For 8 crystals of the CsCl type, the product of resistivity and mean free path, density of states near the Fermi level and Drude plasma energy were calculated with WC, using FLEUR. The results are collected in the table that follows. The crystal structures used here had previously been relaxed with PBEsol. Mean atomic masses follow from the chemical formulas and are therefore not computed quantities.

```
crystal  resistivity × mean free path (×10⁻¹⁶ Ω m²)  mean atomic mass (u)  DOS within 0.2 eV of the Fermi level (states/eV per atom)  Drude plasma energy (eV)
BaCd                                         15.143                124.87                                                        0.7                       4.7
YCu                                          11.043                 76.23                                                        0.6                       5.3
LaZn                                         10.634                102.14                                                        1.0                       5.1
LiAg                                          9.423                 57.41                                                        0.3                       7.7
MgAg                                          9.133                 66.09                                                        0.3                       8.5
MgAu                                          8.733                110.64                                                        0.3                       8.8
GaNi                                          6.995                 64.21                                                        0.4                       7.3
GaRu                                          5.689                 85.40                                                        0.9                       7.5
```

The highest Drude plasma energy in the table belongs to MgAu (8.8 eV), the lowest to BaCd (4.7 eV). A higher Drude plasma energy usually goes along with a lower density of states near the Fermi level, although the pattern is not strict. The trend fails for GaRu against YCu: GaRu leads in Drude plasma energy (7.5 eV against 5.3 eV), but its density of states near the Fermi level is higher (0.9 states/eV per atom against 0.6 states/eV per atom).